We have now calculated the electron affinity and ionisation energy for 10 films that contain aluminium, using PBEsol+D3 in GPAW 26.7.0, and the results are collected in the table. For the geometry, we relied on structures relaxed earlier with PBEsol.

```
crystal           crystal structure                     film  electron affinity (eV)  ionisation energy (eV)
Al2BAs2P(010)                     –   11 Å, P at the surface                   4.117                    4.70
Al4As3P(10-10)                    –   14 Å, P at the surface                   3.994                    5.50
AlGaAsN(11-20)                 P3m1                    5.3 Å                   4.610                    5.10
Al5GaN6(10-10)                 P31m                   14.1 Å                   2.931                    5.92
AlGaAsP(010)                 Pmc2_1                   13.6 Å                   4.204                    5.17
AlGaS3(100)                    C2/m                    7.6 Å                   5.483                    6.14
AlInO3(10-10)              P6_3/mmc                    5.6 Å                   4.601                    6.15
Al2InAsP2(11-20)               P3m1                   10.0 Å                   4.521                    5.44
AlGaInAs3(100)                 Imm2                    6.2 Å                   4.886                    5.01
AlAs(10-10)                       –  14 Å, As at the surface                   3.961                    5.36
```

Knowing the ionisation energy of a crystal in this table tells us little about its electron affinity. AlGaS3(100) comes out on top for electron affinity with 5.483 eV, while Al5GaN6(10-10) sits at the bottom with 2.931 eV.